# Crystals of space group C2/m: maximum zone-centre phonon frequency without LO shift and shear modulus

For 21 crystals of space group C2/m, the maximum zone-centre phonon frequency without LO shift and shear modulus were calculated with MACE-MPA-0, using MACE, and are given in the following table.

```
crystal    max. phonon at Γ, no LO shift (cm⁻¹)  shear modulus (GPa)
Ge3Sn2Te5                                   137                25.49
Mn3NiTe4                                    152                19.63
Mn3FeTe4                                    154                20.88
NbVGa6                                      212                73.50
NbReGe4                                     214                95.03
Co2NiPt                                     245               101.81
FeNi6Os                                     247               111.35
Co3PdGe4                                    252                62.42
Al4Ag3                                      267                26.46
CoNi3                                       276               105.48
Ba2YCu5S6                                   363                28.88
Hf5As5O2                                    409                50.22
Zr7HfN8                                     486               128.20
TaW5N6                                      577               205.18
BaHfAg2O4                                   604                27.07
YSc4N5                                      613               148.14
Mn3CrO8                                     630                88.82
Mg4ZrHfO8                                   639                71.00
Al2NiB6                                     704                45.49
Ge3PbO8                                     705                94.86
LiCu7O4                                     723                11.81
```

Of all crystals listed, LiCu7O4 has the highest maximum zone-centre phonon frequency without LO shift (723 cm⁻¹) and Ge3Sn2Te5 the lowest (137 cm⁻¹). The maximum zone-centre phonon frequency without LO shift gives no reliable indication of the shear modulus in this set. A mean maximum zone-centre phonon frequency without LO shift of 148 cm⁻¹ is found for the 3 crystals that contain tellurium, and one of 454 cm⁻¹ for the rest. The maximum zone-centre phonon frequency without LO shift hardly distinguishes BaHfAg2O4 from YSc4N5 (604 cm⁻¹ against 613 cm⁻¹). The shear modulus, however, is 27.07 GPa for BaHfAg2O4 and 148.14 GPa for YSc4N5.